For 9 oxygen vacancies, maximum gap near the Fermi level and maximum shift of a host atom were computed with r2SCAN, using the unnamed code, and are collected below.

| crystal | crystal structure | defect | max. gap near the Fermi level (eV) | max. shift of a host atom (Å) |
|---|---|---|---|---|
| Mg4HfTiO8 | C2/m | O vacancy (next to 1 Hf and 3 Mg), cell of 27 atoms | 2.48 | 0.13 |
| CaTiO3 | cubic perovskite | O vacancy, cell of 39 atoms | 2.60 | 0.18 |
| Ba3SrMo4O16 | P1 | O vacancy (site 2 of 16), cell of 23 atoms | 2.72 | 0.25 |
| Sr3As2O8 | R-3m | O vacancy (2-fold site), cell of 51 atoms | 4.03 | 0.26 |
| Cu2O | Pn-3m | O vacancy, cell of 23 atoms | 1.16 | 0.33 |
| AlGaO3 | R32 | O vacancy (site 1 of 2), cell of 39 atoms | 3.90 | 0.33 |
| ZnGa2O4 | spinel | O vacancy, cell of 27 atoms | 1.70 | 0.33 |
| Mg4Zn3O7 | C2/m | O vacancy (site 4 of 4), cell of 55 atoms | 2.49 | 0.44 |
| SiGeSnO6 | P1 | O vacancy (site 1 of 6), cell of 26 atoms | 3.58 | 0.52 |

At the top of the range sits the O vacancy in Sr3As2O8, with a maximum gap near the Fermi level of 4.03 eV. The O vacancy in Cu2O is at the bottom with 1.16 eV. Knowing the maximum gap near the Fermi level of a crystal here says little about its maximum shift of a host atom. Similar maximum gap near the Fermi level does not mean similar maximum shift of a host atom here. The O vacancy in Mg4HfTiO8 (2.48 eV) and the O vacancy in Mg4Zn3O7 (2.49 eV) reach 0.13 Å and 0.44 Å respectively.